Table of change in volume per atom, distance to the site's neighbours and density of states near the Fermi level for zirconium-doped crystals

The change in volume per atom, distance to the site's neighbours and density of states near the Fermi level reported here for 6 zirconium-doped crystals are calculated values. I obtained them with HISS, as implemented in the unnamed plane-wave code, and list them in the table.

```
crystal  crystal structure                      defect  change in volume (%)  mean distance to neighbours (Å)  DOS within 0.4 eV of the Fermi level (states/eV per atom)
AuSn             NiAs type  Zr-doped, cell of 32 atoms                -0.434                             2.84                                                        0.3
Au5Sn                  R32  Zr-doped, cell of 24 atoms                -0.368                             2.92                                                        0.3
HfN              rock salt  Zr-doped, cell of 54 atoms                 0.126                             2.29                                                        0.2
HfB2                P6/mmm  Zr-doped, cell of 24 atoms                 0.401                             2.51                                                        0.1
Ti5Sn3            P6_3/mcm  Zr-doped, cell of 32 atoms                 0.977                             3.21                                                        0.4
Mo                     bcc  Zr-doped, cell of 32 atoms                 1.038                             2.78                                                        0.4
```

As a rule, though not without exception, a crystal with a larger distance to the site's neighbours also has a higher density of states near the Fermi level here. This does not hold for Zr-doped Au5Sn and Zr-doped Mo. Although Zr-doped Au5Sn has the larger distance to the site's neighbours (2.92 Å against 2.78 Å), its density of states near the Fermi level (0.3 states/eV per atom) is lower than that of Zr-doped Mo (0.4 states/eV per atom). At 3.21 Å, the distance to the site's neighbours of Zr-doped Ti5Sn3 is the largest in the table. The smallest distance to the site's neighbours, 2.29 Å, belongs to Zr-doped HfN.